**Calculated density, longitudinal speed of sound and bulk modulus for crystals that contain tantalum**

This table covers 8 crystals that contain tantalum. It gives their density, longitudinal speed of sound and bulk modulus, calculated with SevenNet-l3i5+D3(BJ). The program was SevenNet.

\begin{tabular}{lrrr}
\hline
crystal & density (g/cm³) & longitudinal speed of sound (km/s) & bulk modulus (GPa) \\
\hline
LiTaNbAgO6 (R3) & 6.54 & 4.2 & 85.1 \\
YScTa2O8 (P2) & 7.01 & 5.4 & 132.3 \\
Li2TaNbO6 (R-3) & 5.91 & 6.5 & 142.0 \\
Sc2TaNbGe4O16 (C2) & 6.19 & 7.1 & 210.5 \\
Ta6NbSbN8O8 (P1) & 7.80 & 6.1 & 204.9 \\
TaCuO3 (R-3c) & 8.75 & 5.8 & 220.2 \\
LaYTa2O8 (P2) & 7.58 & 5.4 & 139.4 \\
ScTa2AlO8 (P2) & 7.09 & 6.5 & 195.8 \\
\hline
\end{tabular}

The longitudinal speed of sound ranges from 4.2 km/s for LiTaNbAgO6 to 7.1 km/s for Sc2TaNbGe4O16. As a rule, the bulk modulus is higher where the longitudinal speed of sound is higher. The rule is not strict. Not every pair fits. For Li2TaNbO6 the longitudinal speed of sound is 6.5 km/s and the bulk modulus is 142.0 GPa. For TaCuO3 they are 5.8 km/s and 220.2 GPa. The bulk modulus of Li2TaNbO6 is lower, although its longitudinal speed of sound is higher.